Below are the mean nearest-neighbour distance, transverse speed of sound and longitudinal speed of sound of 14 crystals that contain hafnium. None of these numbers comes from experiment. They were all calculated in UPET 0.3.1 at the PET-MAD-S 1.6+D3(BJ) level.

```
crystal,mean nearest-neighbour distance (Å),transverse speed of sound (km/s),longitudinal speed of sound (km/s)
Hf3Ge3N8 (C2),1.882,2.2,4.98
ZrHf3Sn4S16 (P2/m),2.552,2.4,4.14
ZrHfMo4O16 (C2/m),1.784,2.4,3.80
ZrHfSn2S8 (C2/m),2.553,2.5,4.24
Hf3Si3N8 (P-6),1.821,2.7,5.61
HfNF (half-Heusler),2.219,2.8,5.70
HfSiSe (P4/nmm),2.659,2.9,4.77
Hf3Si3N8 (R3),1.796,3.4,6.00
Hf2TiSi3C6 (Cm),1.940,3.4,6.82
ZrHf3Si4S4 (I4mm),2.586,3.5,5.95
HfSnO4 (P-42_1m),2.061,3.6,6.63
ZrHfSi2S2 (Imma),2.589,3.7,6.22
HfSi2Ge3N8 (C2),1.770,3.9,7.07
HfSi3O8 (P2/m),1.802,5.4,9.21
```

Start with the extremes. HfSi3O8 has the highest transverse speed of sound in the table, at 5.4 km/s. Hf3Ge3N8 has the lowest, at 2.2 km/s. The longitudinal speed of sound and the transverse speed of sound tend to rise together in this table. A crystal with a higher longitudinal speed of sound will most often have a higher transverse speed of sound. A few may break the pattern. Not every pair follows the trend. For Hf3Ge3N8 the longitudinal speed of sound is 4.98 km/s and the transverse speed of sound is 2.2 km/s. For ZrHfSn2S8 they are 4.24 km/s and 2.5 km/s. So Hf3Ge3N8 has the higher longitudinal speed of sound, but its transverse speed of sound is lower. Split the table in two. The 8 crystals that contain silicon have a mean transverse speed of sound of 3.6 km/s. The others have a mean of 2.6 km/s.

A word of caution. These calculations do not show whether a crystal can be made. Some of the crystals here exist only on paper.